Calculated mean nearest-neighbour distance and minimum optical phonon frequency of crystals with the half-Heusler structure

The table below gives the mean nearest-neighbour distance and minimum optical phonon frequency of 9 crystals with the half-Heusler structure, as calculated with MACE-MPA-0 in MACE.

```
crystal,mean nearest-neighbour distance (Å),min. optical phonon at Γ (cm⁻¹)
TiNiGe,2.45,219
LuNiSb,2.71,155
AlGaAu,2.65,149
HfNiGe,2.54,179
ZrNiGe,2.55,207
MnAuSb,2.80,112
NiSiC,2.16,-129
TiPtSi,2.56,245
PdMoSi,2.52,218
```

No clear tendency is found when the mean nearest-neighbour distance is compared with the minimum optical phonon frequency in this set. The mean nearest-neighbour distance is largest for MnAuSb (2.80 Å) and smallest for NiSiC (2.16 Å).

Where a phonon frequency is listed as negative in the table, an imaginary frequency is meant. The structure in question is therefore not stable in this form.